Calculated longitudinal speed of sound and Debye temperature of crystals of two elements

Table 1 lists the longitudinal speed of sound and Debye temperature of 11 crystals of two elements, calculated at the PET-OMat-S level with UPET 0.3.1. The mean atomic mass is not a calculated quantity but follows directly from the chemical formula.

```
crystal,longitudinal speed of sound (km/s),elastic Debye temperature (K),mean atomic mass (u)
SrLi2 (cubic Laves),3.001,122.03,34
Bi3As (Cm),2.547,135.01,175
Te5Se3 (I4/mmm),3.480,159.92,109
Ta3Ga (Pm-3n),4.028,227.47,153
Ag3Mo5 (C2/m),4.657,236.77,100
Nb5Ag3 (C2/m),4.506,249.36,99
Ni2Mo3 (C2/m),5.960,418.63,81
Mg3P2 (P-3m1),6.521,420.40,27
MnFe (CsCl type),6.288,466.88,55
TmN (rock salt),5.674,481.54,91
ScP (rock salt),7.133,522.11,38
```

Among the crystals listed, the highest longitudinal speed of sound is found for ScP, at 7.133 km/s, while Bi3As has the lowest, at 2.547 km/s. A higher Debye temperature is, for most entries, accompanied by a higher longitudinal speed of sound. Exceptions do occur. TmN has a higher Debye temperature than Mg3P2 (481.54 K against 420.40 K), yet its longitudinal speed of sound is lower (5.674 km/s against 6.521 km/s).